The following table contains calculated densities for 9 crystals of space group Pm that contain sulfur. The calculations were done with SevenNet-l3i5+D3(BJ) in SevenNet 0.13.0. The mean atomic mass in the table is not a result of the calculations but follows directly from the chemical formula.

| crystal | mean atomic mass (u) | density (g/cm³) |
|---|---|---|
| MgZn3S4 | 43.59 | 3.6 |
| Ag2C2SN2O | 39.48 | 3.9 |
| Ga4Se3S | 68.48 | 4.8 |
| In4Se3S | 91.03 | 5.2 |
| Mg5ZnHg4Te6S4 | 94.16 | 5.4 |
| Mg3Zn3Hg4Te6S4 | 98.26 | 5.7 |
| ZrHfSe3S | 89.78 | 6.2 |
| PtSnSe2S2 | 89.31 | 7.0 |
| ZnHg5S6 | 105.06 | 7.0 |

The mean atomic mass of In4Se3S (91.03 u) is close to that of PtSnSe2S2 (89.31 u), whereas the density is 5.2 g/cm³ for In4Se3S and 7.0 g/cm³ for PtSnSe2S2. Looking at the mean atomic masses and densities together, a higher mean atomic mass is mostly accompanied by a higher density.

For Mg5ZnHg4Te6S4 and PtSnSe2S2, the trend is reversed: Mg5ZnHg4Te6S4 has the higher mean atomic mass of the two (94.16 u and 89.31 u), but the density of Mg5ZnHg4Te6S4 (5.4 g/cm³) is lower than that of PtSnSe2S2 (7.0 g/cm³). The lower density of Mg5ZnHg4Te6S4 compared with PtSnSe2S2 comes from its volume per atom, 29.216 Å³ against 21.239 Å³. This outweighs the heavier atoms of Mg5ZnHg4Te6S4.

I should add that these results say nothing about whether each crystal can actually be made. Some have not been made and exist only on paper.